Computed formation energy, Young's modulus and elastic constant C12 for crystals of three elements

Below are 10 crystals of three elements. The formation energy, Young's modulus and elastic constant C12 shown for them are MACE-MPA-0 results from MACE.

| crystal | formation energy (eV/atom) | Young's modulus (GPa) | C12 (GPa) |
|---|---|---|---|
| Li3NbS4 (P-43m) | -1.1530 | 22.36 | 3.1 |
| Ga2TeS (R-3m) | -0.2712 | 58.54 | 52.1 |
| Al2SbAs (P-4m2) | -0.2927 | 73.39 | 27.5 |
| MnRh2Sn (Heusler) | -0.4718 | 113.24 | 177.9 |
| AlCu6Rh (P-6m2) | -0.0785 | 118.11 | 132.2 |
| ScInO3 (R-3c) | -2.5705 | 128.08 | 178.3 |
| W2GeC (P6_3/mmc) | 0.0825 | 219.57 | 151.8 |
| VCoP2 (P6_3/mmc) | -0.6282 | 244.49 | 159.1 |
| CoW4P (P4/mcc) | -0.0834 | 283.75 | 244.0 |
| B2PN (R3m) | -0.3156 | 293.62 | 125.6 |

In the table, W2GeC has the highest formation energy. That value is 0.0825 eV/atom. At the other end sits ScInO3, with -2.5705 eV/atom. Now compare the formation energy with the Young's modulus. In this table there is no clear relation between them.